The table lists the density and elastic constant C11 of 10 crystals of three elements, as calculated with r2SCAN in VASP 6.6.1.

```
crystal                    density (g/cm³)  C11 (GPa)
YSc2N3 (I4/mmm)                        4.8      387.5
Cu2PbS2 (I4/mmm)                       7.4      129.5
FeNi2Sb (Heusler)                      9.2      184.6
MgGaNi2 (Heusler)                      7.0      156.7
In2SbAs (P-4m2)                        5.6       87.2
V2FeMo (Heusler)                       8.2      473.2
TaAl10W (P312)                         5.7      254.1
KNiF3 (cubic perovskite)               4.0      159.9
TiGeO3 (cubic perovskite)              4.9      345.4
ScCuS2 (R-3m)                          3.3       91.1
```

Of all entries, V2FeMo has the highest elastic constant C11, at 473.2 GPa, while In2SbAs has the lowest, at 87.2 GPa. The values show no evident connection between the density and the elastic constant C11. A clear difference in elastic constant C11 is found between In2SbAs (87.2 GPa) and TaAl10W (254.1 GPa), despite a nearly identical density of 5.6 g/cm³ and 5.7 g/cm³.